Table of formation energy, density of states near the Fermi level and volume per atom, crystals of space group P-4m2

Here are formation energy, density of states near the Fermi level and volume per atom of 9 crystals of space group P-4m2. Every number comes from a PBEsol calculation in the unnamed plane-wave code.

```json
[
  {"crystal": "Cd2Co3Ni3N2", "formation energy (eV/atom)": -0.084, "DOS within 0.2 eV of the Fermi level (states/eV per atom)": 0.85, "volume per atom (Å³)": 10.92},
  {"crystal": "NiPd2RuGe2", "formation energy (eV/atom)": -0.333, "DOS within 0.2 eV of the Fermi level (states/eV per atom)": 0.76, "volume per atom (Å³)": 14.12},
  {"crystal": "TaIr2Mo5", "formation energy (eV/atom)": -0.174, "DOS within 0.2 eV of the Fermi level (states/eV per atom)": 1.09, "volume per atom (Å³)": 15.35},
  {"crystal": "TiW7", "formation energy (eV/atom)": 0.052, "DOS within 0.2 eV of the Fermi level (states/eV per atom)": 0.66, "volume per atom (Å³)": 15.88},
  {"crystal": "GeSn4C3", "formation energy (eV/atom)": 0.735, "DOS within 0.2 eV of the Fermi level (states/eV per atom)": 0.17, "volume per atom (Å³)": 18.59},
  {"crystal": "Hf2AgSb3", "formation energy (eV/atom)": -0.384, "DOS within 0.2 eV of the Fermi level (states/eV per atom)": 0.49, "volume per atom (Å³)": 22.08},
  {"crystal": "La2GaNiSb4", "formation energy (eV/atom)": -0.694, "DOS within 0.2 eV of the Fermi level (states/eV per atom)": 0.37, "volume per atom (Å³)": 24.32},
  {"crystal": "AlSbAs2", "formation energy (eV/atom)": 0.078, "DOS within 0.2 eV of the Fermi level (states/eV per atom)": 0.37, "volume per atom (Å³)": 27.35},
  {"crystal": "Bi2I2NCl", "formation energy (eV/atom)": 0.267, "DOS within 0.2 eV of the Fermi level (states/eV per atom)": 0.29, "volume per atom (Å³)": 28.11}
]
```

- Sorting by volume per atom roughly reverses the order by density of states near the Fermi level, with a larger volume per atom usually meaning a lower density of states near the Fermi level.
- The tendency breaks for AlSbAs2 and GeSn4C3. Although the volume per atom of AlSbAs2 (27.35 Å³) is larger than that of GeSn4C3 (18.59 Å³), the density of states near the Fermi level of AlSbAs2 (0.37 states/eV per atom) is higher than that of GeSn4C3 (0.17 states/eV per atom).
- Volume per atom ranges from 10.92 Å³ for Cd2Co3Ni3N2 to 28.11 Å³ for Bi2I2NCl.
- Splitting the table, the 3 crystals that contain antimony average 24.58 Å³ in volume per atom, against 17.16 Å³ for all others.